The volume per atom and bulk modulus below were calculated for 10 crystals of space group P-42m with PBEsol, using the unnamed code.

| crystal | volume per atom (Å³) | bulk modulus (GPa) |
|---|---|---|
| LiCuS | 13.9 | 75.04 |
| Si14GeSn | 20.9 | 87.38 |
| LiTaCu2S4 | 22.2 | 26.40 |
| Al2CdTe4 | 31.6 | 33.45 |
| FeCu3Se2S2 | 19.0 | 38.95 |
| Si14SnPb | 21.8 | 82.07 |
| LiTaCu2Se4 | 24.1 | 23.09 |
| LiTaCu2Te4 | 27.6 | 20.16 |
| Sc2Ga5InN8 | 12.5 | 166.88 |
| ZnAl2Te4 | 29.7 | 38.06 |

Where the bulk modulus is higher, the volume per atom is usually smaller. One exception is Si14GeSn compared with LiCuS: a higher bulk modulus (87.38 GPa against 75.04 GPa), but a larger volume per atom (20.9 Å³ against 13.9 Å³). With one element replaced by the next in its group, the volume per atom goes up each time: LiTaCu2S4 22.2 Å³, LiTaCu2Se4 24.1 Å³, LiTaCu2Te4 27.6 Å³. Averaged over the 3 crystals that contain tellurium, the volume per atom is 29.6 Å³. For the others it is 19.2 Å³.